Using VASP 6.6.1 with PBE, I calculated the density, effective hole mass, band gap and volume per atom of 10 crystals of four elements, as listed below.

```
crystal      structure  density (g/cm³)  hole mass (mₑ)  band gap (eV)  volume per atom (Å³)
Hf2SiGeO8         Cmm2             7.55             2.1           2.61                10.740
CaZrAl2O6          R32             4.62             1.0           3.68                10.119
Al3GaP2N2           Pm             3.28             0.4           0.64                15.207
CaCdPCl          P-6m2             3.28             0.1           0.33                27.707
Mg2Zn5SeS6         R3m             3.58             0.6           1.71                21.454
Li2Zn2AsP        P-4m2             4.13             0.2           0.96                16.770
YSc2Al3N6         C2/m             4.32             0.3           0.84                11.013
RbAgAu6S4           Cm             7.52             1.8           1.01                27.678
Al3InSb2As2       Cmm2             4.34             0.1           0.43                28.157
LuScGa2O6        P-3m1             6.43             1.1           2.55                11.761
```

Taking only the 3 crystals that contain oxygen, I got a mean effective hole mass of 1.4 mₑ. The others gave a mean of 0.5 mₑ. There was a general tendency for a larger band gap to go with a larger effective hole mass. This did not hold for CaZrAl2O6 compared with RbAgAu6S4. With a larger band gap of 3.68 eV against 1.01 eV, CaZrAl2O6 still had a smaller effective hole mass, 1.0 mₑ against 1.8 mₑ. Calculations of this kind did not show whether all of these crystals can be made, and some of them exist only on paper.